## Table of volume per atom, density, electronic permittivity and band gap for crystals of space group R-3m

Listed are 7 crystals of space group R-3m with their volume per atom, density, electronic permittivity and band gap, as calculated with PBEsol in the unnamed code.

| crystal | volume per atom (Å³) | density (g/cm³) | electronic relative permittivity | band gap (eV) |
|---|---|---|---|---|
| Cs4HfGeCl12 | 30.202 | 3.690 | 3.0 | 2.559 |
| Cs4ZrGeCl12 | 30.252 | 3.418 | 3.0 | 2.564 |
| Na2IF | 22.004 | 3.620 | 3.0 | 1.750 |
| Cs4TiGeCl12 | 29.510 | 3.369 | 3.2 | 2.269 |
| NaYS2 | 22.084 | 3.309 | 5.4 | 2.143 |
| AlCuS2 | 18.241 | 3.520 | 7.1 | 1.320 |
| AlCuSe2 | 21.648 | 4.765 | 8.0 | 0.913 |

The 3 crystals that contain germanium have a mean electronic permittivity of 3.1, the others one of 5.9. In most cases the band gap is smaller where the electronic permittivity is higher. Cs4TiGeCl12 departs from this: its electronic permittivity is higher than that of Na2IF (3.2 against 3.0), yet its band gap is larger (2.269 eV against 1.750 eV).